This brief collects calculated values of band gap, ionisation energy and electron affinity for 17 films that contain phosphorus. All calculations were done with HSE06@PBE in GPAW 26.7.0. Before these calculations, all structures were relaxed with PBEsol.

| crystal | crystal structure | film | band gap (eV) | ionisation energy (eV) | electron affinity (eV) |
|---|---|---|---|---|---|
| CdGeP2(110) | I-42d | 8.1 Å | 1.5 | 5.738 | 4.23 |
| Ga3AsP2(11-20) | P3m1 | 3.9 Å | 2.4 | 5.866 | 3.42 |
| Al3Ga2As3P2(010) | Cm | 7.9 Å | 1.9 | 5.801 | 3.92 |
| Ga3As2P(10-10) | P6_3mc | 3.4 Å | 2.6 | 5.720 | 3.10 |
| AlGa2AsP2(100) | I-4m2 | 5.9 Å | 0.9 | 5.699 | 4.81 |
| InP(10-10) | wurtzite | 10.8 Å | 1.7 | 5.532 | 3.84 |
| Al5As2P3(110) | – | 10 Å, As at the surface | 1.5 | 5.909 | 4.42 |
| Al2InP3(100) | I-4m2 | 5.9 Å | 1.1 | 5.877 | 4.80 |
| K2Be2AsP(11-20) | P-6m2 | 3.8 Å | 2.2 | 3.862 | 1.65 |
| ZnPbPF(100) | P4/nmm | 4.0 Å | 2.2 | 4.964 | 2.72 |
| AlBP2(11-20) | P3m1 | 10.5 Å | 1.4 | 5.218 | 3.78 |
| Na3PS4(001) | I-43m | 17.3 Å | 3.5 | 6.441 | 2.99 |
| MgSiP2(010) | Pna2_1 | 8.1 Å | 2.3 | 6.087 | 3.77 |
| Li4PC2N3(110) | Amm2 | 8.0 Å | 4.0 | 5.476 | 1.52 |
| Na3PTeS3(001) | – | 14 Å, Te at the surface | 2.6 | 6.144 | 3.58 |
| BaCdPF(100) | P4/nmm | 8.6 Å | 1.8 | 4.113 | 2.29 |
| AlGa3As2P2(010) | Cm | 3.9 Å | 2.5 | 5.910 | 3.45 |

As a rule, the band gap is smaller where the electron affinity is larger, though the trend is not strict. For Na3PTeS3(001) and BaCdPF(100), the relation is reversed. The electron affinity of Na3PTeS3(001) is larger (3.58 eV against 2.29 eV), but its band gap is larger (2.6 eV against 1.8 eV). Of the crystals listed, 6 contain aluminium. Their mean electron affinity is 4.20 eV, compared with 3.01 eV for the others. The electron affinity is largest for AlGa2AsP2(100) and smallest for Li4PC2N3(110), with values of 4.81 eV and 1.52 eV.